All values of maximum atomic spin moment and gap between filled and empty levels in the table refer to 8 point defects in crystals that contain nitrogen and were computed with SIESTA 5.4.2 at the BLYP level. Prior to these calculations, all structures were relaxed with r2SCAN.

```
crystal	crystal structure	defect	max. spin moment of an atom (μB)	gap between filled and empty levels (eV)
SiGeN2O	Cc	25% Ga	0.3	0.000
Ge3N4	P31c	Ge vacancy (site 1 of 2), cell of 27 atoms	1.0	0.000
ZnGeN2	Pna2_1	Au-doped, cell of 32 atoms	0.3	0.000
Hf3Si3N8	C2	N vacancy (site 3 of 4), cell of 27 atoms	0.4	0.000
MgGeN2	Pna2_1	B-doped, cell of 32 atoms	0.4	0.034
Al5InN6	Cm	Al vacancy (site 1 of 5), cell of 35 atoms	0.6	0.178
TaNO	P2_1/c	P-doped, cell of 24 atoms	0.5	0.301
AlBN2	Pmc2_1	Si-doped, cell of 64 atoms	0.3	0.757
```

A mean gap between filled and empty levels of 0.009 eV is found for the 4 crystals that contain germanium, against 0.309 eV for the remaining crystals. In this set of crystals, knowing the gap between filled and empty levels gives little indication of the maximum atomic spin moment.